**Data on crystals of four elements: minimum direct gaps**

The table below gives the minimum direct gaps of 9 crystals of four elements, calculated with PBEsol+D3(BJ) in GPAW 26.7.0. The structures used had previously been relaxed with r2SCAN. The column of mean atomic mass follows directly from each formula rather than from the calculations.

| crystal | structure | mean atomic mass (u) | minimum direct gap (eV) |
|---|---|---|---|
| Cd5HgSeS5 | P31m | 83.49 | 0.65 |
| AlGa2As2P | Cm | 57.87 | 1.29 |
| Al2GaAs2P | P3m1 | 50.75 | 1.37 |
| GaBAsP | R3m | 46.61 | 1.17 |
| ZnCd3SeS3 | Pm | 72.22 | 1.01 |
| Mg4Te2SeS | P-42m | 57.93 | 1.78 |
| Mg2GeSnO6 | Cc | 33.59 | 2.26 |
| Al3GaSb2As2 | Pm | 68.00 | 0.32 |
| Al2In6AsP7 | P3m1 | 64.66 | 0.88 |

The values of minimum direct gap span the interval between Al3GaSb2As2, with 0.32 eV, and Mg2GeSnO6, with 2.26 eV. There is a general tendency for a higher mean atomic mass to be accompanied by a smaller minimum direct gap. One departure from the tendency involves Mg4Te2SeS and GaBAsP. Although Mg4Te2SeS has the higher mean atomic mass of the two, at 57.93 u against 46.61 u, its minimum direct gap of 1.78 eV is larger than the 1.17 eV of GaBAsP.